For 19 crystals that contain oxygen, the density, elastic constant C11 and elastic constant C13 were calculated with MACE-MPA-0. The calculations were done in MACE 0.3.16. The table shows the results.

| crystal | structure | density (g/cm³) | C11 (GPa) | C13 (GPa) |
|---|---|---|---|---|
| Zr2HfNbO8 | R-3m | 7.280 | 368.0 | 223.07 |
| ScTaNO | P-6m2 | 9.833 | 461.4 | 155.74 |
| TaNbAl2O8 | I-4m2 | 5.730 | 442.1 | 138.16 |
| Lu2O3 | P-3m1 | 10.409 | 283.4 | 107.49 |
| BaZrAl2O6 | P4/mmm | 5.779 | 286.4 | 100.55 |
| ScGaIn2O6 | P-6m2 | 5.789 | 240.2 | 95.58 |
| LuY3O6 | R3 | 6.121 | 251.2 | 87.49 |
| Mg2Cu3O5 | R3m | 4.441 | 177.3 | 84.61 |
| GaIn2Cu3O6 | P-3m1 | 6.050 | 167.2 | 84.01 |
| K2TaVO6 | P4/mmm | 5.457 | 361.7 | 80.67 |
| Ba2Sn3PbO9 | P4/mmm | 7.529 | 243.6 | 80.46 |
| LaSmCuO4 | I4mm | 7.068 | 236.1 | 69.70 |
| TiZnAg2O4 | P-3m1 | 6.369 | 171.9 | 68.24 |
| Ba2TaPbO6 | P4/mmm | 7.797 | 227.9 | 63.34 |
| KLiNb2O6 | R3m | 4.056 | 186.4 | 55.09 |
| GeO2 | P3_121 | 4.031 | 62.8 | 26.75 |
| Ca4SbPO | I4mm | 3.184 | 95.1 | 20.30 |
| TiSiO4 | I-4 | 2.007 | 46.6 | 9.12 |
| Y2TeO6 | R-3 | 4.193 | 76.6 | −23.22 |

The table spans values of the elastic constant C11 from 46.6 GPa to 461.4 GPa. The top value is found for ScTaNO. The bottom value is found for TiSiO4. When the elastic constant C11 is higher, the elastic constant C13 is usually higher too. One exception can be seen when K2TaVO6 is compared with ScGaIn2O6. K2TaVO6 has the higher elastic constant C11, 361.7 GPa against 240.2 GPa. But its elastic constant C13 is lower, 80.67 GPa against 95.58 GPa. Ba2TaPbO6 and GaIn2Cu3O6 also do not follow the tendency. Of the two, Ba2TaPbO6 has the higher elastic constant C11, 227.9 GPa compared with 167.2 GPa. Its elastic constant C13, however, is lower. It is 63.34 GPa for Ba2TaPbO6 and 84.01 GPa for GaIn2Cu3O6. The elastic constant C11 of Zr2HfNbO8 (368.0 GPa) is almost equal to that of K2TaVO6 (361.7 GPa). Yet the elastic constant C13 differs clearly, with 223.07 GPa for Zr2HfNbO8 and 80.67 GPa for K2TaVO6.